## Calculated change in volume per atom, substitution energy, maximum gap near the Fermi level and distance to the site's neighbours for bismuth-doped crystals

Table of change in volume per atom, substitution energy, maximum gap near the Fermi level and distance to the site's neighbours, calculated with HSE06 in the unnamed code, covering 12 bismuth-doped crystals.

| crystal | crystal structure | defect | change in volume (%) | substitution energy (eV) | max. gap near the Fermi level (eV) | mean distance to neighbours (Å) |
|---|---|---|---|---|---|---|
| SiO2 | C2/c | Bi-doped, cell of 24 atoms | 4.86 | 8.06 | 4.0 | 2.0797 |
| MgO2 | Pa-3 | Bi-doped, cell of 48 atoms | 3.98 | 5.67 | 2.8 | 2.3370 |
| MgGeN2 | Pna2_1 | Bi-doped, cell of 32 atoms | 3.95 | 4.62 | 1.7 | 2.1841 |
| In2Si2O7 | C2/m | Bi-doped, cell of 33 atoms | 1.99 | 1.39 | 4.4 | 2.3606 |
| Sr4SnO6 | R-3c | Bi-doped, cell of 44 atoms | 1.76 | 3.29 | 1.9 | 2.2363 |
| In2S3 | R-3c | Bi-doped, cell of 40 atoms | 1.49 | 1.12 | 1.3 | 2.7667 |
| Ta2O5 | C2/c | Bi-doped, cell of 28 atoms | 1.33 | 8.47 | 3.3 | 2.0724 |
| CdSiP2 | I-42d | Bi-doped, cell of 40 atoms | 1.29 | 2.65 | 0.5 | 2.7602 |
| MgTe | R3m | Bi-doped, cell of 42 atoms | 0.63 | 2.88 | 1.5 | 2.9086 |
| HgZnTe2 | I-42d | Bi-doped, cell of 32 atoms | 0.37 | 1.85 | 0.5 | 2.7777 |
| In4CuAg3Te8 | P-4 | Bi-doped, cell of 32 atoms | 0.27 | 1.62 | 0.5 | 2.8319 |
| Ga2TeS2 | I4_1md | Bi-doped, cell of 40 atoms | 0.14 | 1.31 | 1.6 | 2.7121 |

Bi-doped Ta2O5 has the highest substitution energy, at 8.47 eV. Bi-doped In2S3 has the lowest, at 1.12 eV. On the whole, crystals with a higher substitution energy have a smaller distance to the site's neighbours, though not without exception. Bi-doped MgTe goes against this: its substitution energy is higher than that of Bi-doped Ga2TeS2 (2.88 eV against 1.31 eV), yet its distance to the site's neighbours of 2.9086 Å is larger than the 2.7121 Å of Bi-doped Ga2TeS2.